Point defects in crystals that contain nitrogen and their defect formation energy, outward shift of the neighbours and maximum shift of a host atom

The table lists the defect formation energy, outward shift of the neighbours and maximum shift of a host atom of 14 point defects in crystals that contain nitrogen. All values were calculated with PET-OMat-S+D3(BJ) in UPET.

```
crystal	crystal structure	defect	defect formation energy (eV)	mean outward shift of neighbours (Å)	max. shift of a host atom (Å)
Si3N4	P31c	Si vacancy (site 1 of 2), cell of 27 atoms	10.18	0.447	1.1
Al2Ga3InN6	Cm	Al vacancy (site 1 of 2), cell of 35 atoms	9.62	0.191	0.3
YSc2InN4	R3m	Y vacancy, cell of 31 atoms	8.44	0.118	0.1
Sn3N4	Fd-3m	Sn vacancy (6-fold site), cell of 27 atoms	7.84	0.161	0.2
Mg2SiSnN4	I-4	Sn-on-Mg antisite (site 1 of 2), cell of 32 atoms	4.28	0.166	0.4
Si5GeN8	Pm	N vacancy (site 2 of 8), cell of 27 atoms	4.11	-0.051	0.3
Y2Sc2AlN5	R-3m	N vacancy (next to 6 Sc), cell of 29 atoms	3.81	0.098	0.1
Al4GaInN6	Cm	In-on-Al antisite (site 2 of 4), cell of 36 atoms	3.45	0.204	0.2
In5As2P2N	R3m	In vacancy (site 5 of 5), cell of 29 atoms	3.40	-0.368	0.5
Sc7InN8	C2/m	N vacancy (site 3 of 3), cell of 31 atoms	3.12	0.026	0.3
LiH2N	I-4	H vacancy (site 1 of 2), cell of 63 atoms	2.40	0.034	0.6
Al3InN4	Cm	N vacancy (site 3 of 4), cell of 31 atoms	2.22	-0.034	0.2
AlGaIn2N4	I-42m	Ga-on-Al antisite, cell of 32 atoms	1.81	0.055	0.1
Al2GaB3P3N3	P-62m	Al-on-B antisite (site 2 of 2), cell of 36 atoms	-0.45	-0.057	0.9
```

The outward shift of the neighbours is largest for the Si vacancy in Si3N4, 0.447 Å, and smallest for the In vacancy in In5As2P2N, -0.368 Å. As a rule, the defect formation energy is higher where the outward shift of the neighbours is larger. The rule is not strict. Not every pair fits. For the In-on-Al antisite in Al4GaInN6 the outward shift of the neighbours is 0.204 Å and the defect formation energy is 3.45 eV. For the Y vacancy in YSc2InN4 they are 0.118 Å and 8.44 eV. The defect formation energy of the In-on-Al antisite in Al4GaInN6 is lower, although its outward shift of the neighbours is larger. The defects have no charge, and the pure elements serve as the source and sink of atoms.